**Point defects in crystals that contain selenium compared by defect formation energy and maximum shift of a host atom**

Below are the defect formation energy and maximum shift of a host atom of 12 point defects in crystals that contain selenium. The values are results of SevenNet-l3i5 calculations carried out with SevenNet.

| crystal | crystal structure | defect | defect formation energy (eV) | max. shift of a host atom (Å) |
|---|---|---|---|---|
| Pb3Te2Se | P-3m1 | Pb vacancy (next to 3 Se and 3 Te), cell of 23 atoms | 1.4 | 0.398 |
| Pb2TeSe | Cm | Te-on-Pb antisite (site 5 of 6), cell of 24 atoms | 1.4 | 0.188 |
| CdHg2Se3 | P3m1 | Hg-on-Se antisite (next to 4 Hg), cell of 24 atoms | 1.1 | 0.265 |
| Ba3Se2S | P-6m2 | Se interstitial, cell of 37 atoms | 0.2 | 1.319 |
| ZnCd5Se4S2 | P3m1 | Zn interstitial, cell of 37 atoms | 1.3 | 0.120 |
| Zn4TeSeS2 | R3m | Se vacancy, cell of 31 atoms | 3.4 | 1.327 |
| Li3PSe2S2 | C2 | Se vacancy, cell of 31 atoms | 1.1 | 1.514 |
| Pb2SeS | P4/nmm | Pb-on-Se antisite, cell of 32 atoms | 2.4 | 0.136 |
| Zn2SeS | R3m | S interstitial, cell of 29 atoms | 1.8 | 1.052 |
| Mo4Te4SeS3 | – | Mo vacancy (next to 3 S and 3 Te), sheet, cell of 35 atoms | 2.6 | 0.140 |
| MgCd3Se4 | R-3m | Mg interstitial, cell of 33 atoms | 0.2 | 0.901 |
| RuTeSe | Pmn2_1 | Se interstitial, cell of 25 atoms | 1.7 | 1.188 |

Comparing the maximum shift of a host atom with the defect formation energy for these crystals gives no clear relation. The defect energies refer to neutral defects, with atoms exchanged with the pure elements.